## Mean nearest-neighbour distance and formation energy of crystals of space group Pnma

Using GPAW, I obtained the mean nearest-neighbour distance and formation energy of 10 crystals of space group Pnma at the PBEsol level. These calculated values are listed in the table.

| crystal | mean nearest-neighbour distance (Å) | formation energy (eV/atom) |
|---|---|---|
| SrGaIn | 2.96 | -0.50 |
| SrInPb | 3.17 | -0.46 |
| MnAs | 2.33 | -0.31 |
| ZrPb | 2.93 | -0.18 |
| FeP | 2.21 | -0.74 |
| ZrP2 | 2.58 | -1.11 |
| CsSnBr3 | 3.03 | -1.36 |
| SrInSn | 3.11 | -0.55 |
| YCu | 2.72 | -0.26 |
| SrInGe | 2.95 | -0.50 |

The formation energies and mean nearest-neighbour distances in the table do not vary together in any evident manner. The series SrInGe 2.95 Å, SrInSn 3.11 Å, SrInPb 3.17 Å differs only in one element, taken down a group, and the mean nearest-neighbour distance rises monotonically along it.